Maximum zone-centre phonon frequency without LO shift and density of crystals that contain boron

The maximum zone-centre phonon frequency without LO shift and density given here for 9 crystals that contain boron are calculated values (PET-OMAD-S, UPET).

| crystal | structure | max. phonon at Γ, no LO shift (cm⁻¹) | density (g/cm³) |
|---|---|---|---|
| LuYIr6B4 | P6/mmm | 737 | 15.383 |
| InB2Sb3 | P3m1 | 609 | 6.243 |
| Ga4InBN6 | Cm | 940 | 6.114 |
| InB3As2N2 | P3m1 | 924 | 5.492 |
| ScGa2B3As6 | P3m1 | 654 | 5.061 |
| Al3Ga2BSb6 | P3m1 | 517 | 4.935 |
| InB2N3 | Cm | 1221 | 4.638 |
| Al3InBAs5 | R3m | 615 | 4.375 |
| Y3Al2BN6 | P3m1 | 1205 | 4.277 |

In this set of crystals, the density does not follow the maximum zone-centre phonon frequency without LO shift in any clear way. With 15.383 g/cm³, the density of LuYIr6B4 is the highest in the set. With 4.277 g/cm³, that of Y3Al2BN6 is the lowest.